**Films that contain tin: density of states near the Fermi level and work function**

Calculated density of states near the Fermi level and work function for 7 films that contain tin. Method: PBE. Code: CP2K 2026.2. Before these runs, all structures were relaxed with LDA.

| crystal | crystal structure | film | DOS within 0.2 eV of the Fermi level (states/eV per atom) | work function (eV) |
|---|---|---|---|---|
| MnZn3Sn2S6(110) | – | 7 Å, Sn at the surface | 0.15 | 3.8 |
| AgAuSn2(10-10) | P-3m1 | 7.4 Å | 0.56 | 4.2 |
| CuPtSn2(10-10) | P-3m1 | 10.6 Å | 0.47 | 4.4 |
| AuSn(11-20) | NiAs type | 6.5 Å | 0.68 | 4.4 |
| NiSnSb2(11-20) | R3m | 6.3 Å | 0.73 | 4.4 |
| GeSn(11-20) | NiAs type | 9.7 Å | 0.52 | 4.5 |
| CdSnTe2(11-20) | R-3m | 6.5 Å | 0.33 | 4.5 |

Density of states near the Fermi level and work function do not follow each other here in any clear way. The density of states near the Fermi level of NiSnSb2(11-20) is the highest here, 0.73 states/eV per atom. That of MnZn3Sn2S6(110) is the lowest, 0.15 states/eV per atom.